I ran PET-MAD-S 1.6 calculations in UPET 0.3.1 for 14 crystals of space group P3m1. The table gives their density and elastic constant C11.

| crystal | density (g/cm³) | C11 (GPa) |
|---|---|---|
| InAgAu3 | 13.11 | 88.49 |
| HfHgSbN | 8.65 | 63.64 |
| Ge2SnPb5C4 | 8.41 | 84.87 |
| Hg2SeS | 7.61 | 68.34 |
| Ge5PbC6 | 6.87 | 338.62 |
| Ga2BSb2As | 5.61 | 124.25 |
| BaHfS3 | 5.42 | 71.21 |
| BeCdTeSe | 5.30 | 81.23 |
| ScAlGaN3 | 5.28 | 484.64 |
| Si4Ge5Sn3 | 4.63 | 110.92 |
| GaInP2 | 4.46 | 123.33 |
| GaB2P3 | 3.58 | 248.04 |
| Mg2SeS | 2.71 | 79.36 |
| Ca2AsCl | 2.64 | 62.43 |

For density, InAgAu3 is at the top with 13.11 g/cm³. Ca2AsCl is at the bottom with 2.64 g/cm³. I see no clear relation between elastic constant C11 and density in this table. HfHgSbN and Ca2AsCl have nearly the same elastic constant C11, 63.64 GPa and 62.43 GPa. Their density differs clearly, 8.65 g/cm³ against 2.64 g/cm³.